Crystals of space group Fm-3m that contain chlorine compared by lattice parameter a and density

Calculations with PET-OMAD-S in UPET supplied the lattice parameter a and density shown for the 18 crystals of space group Fm-3m that contain chlorine in this table. Unlike the other columns, the mean atomic mass comes from the formula alone and not from the calculations.

| crystal | mean atomic mass (u) | a (Å) | density (g/cm³) |
|---|---|---|---|
| Rb2ScTlCl6 | 63.30 | 10.884 | 3.3 |
| TiNbCl6 | 44.18 | 9.531 | 2.7 |
| Rb2TlBiCl6 | 79.70 | 11.275 | 3.7 |
| Cs2WCl6 | 73.60 | 10.118 | 4.2 |
| Rb2SeCl6 | 51.40 | 9.966 | 3.1 |
| Cs2PbCl6 | 76.19 | 10.430 | 4.0 |
| Cs2AgBiCl6 | 79.54 | 10.676 | 4.3 |
| Rb2InCuCl6 | 56.20 | 9.995 | 3.7 |
| Rb2ZrCl6 | 52.76 | 10.112 | 3.1 |
| Rb2InAgCl6 | 60.63 | 10.307 | 3.7 |
| Cs2GeCl6 | 61.24 | 10.209 | 3.4 |
| Li2TlBiCl6 | 63.99 | 11.201 | 3.0 |
| Cs2TlBiCl6 | 89.19 | 11.306 | 4.1 |
| Cs2TiCl6 | 58.49 | 10.185 | 3.3 |
| Cs2NaYCl6 | 59.04 | 10.661 | 3.2 |
| Rb2AgBiCl6 | 70.05 | 10.626 | 3.9 |
| K2TlBiCl6 | 70.43 | 11.254 | 3.3 |
| Rb2PtCl6 | 64.30 | 9.912 | 3.9 |

As a rule, though with exceptions, a crystal whose mean atomic mass is higher also has a larger lattice parameter a. Compare Cs2WCl6 with Cs2NaYCl6. The former has the higher mean atomic mass, 73.60 u against 59.04 u, but its lattice parameter a is smaller, 10.118 Å against 10.661 Å. Going down the group, the lattice parameter a rises without interruption, as the series K2TlBiCl6 11.254 Å, Rb2TlBiCl6 11.275 Å, Cs2TlBiCl6 11.306 Å shows.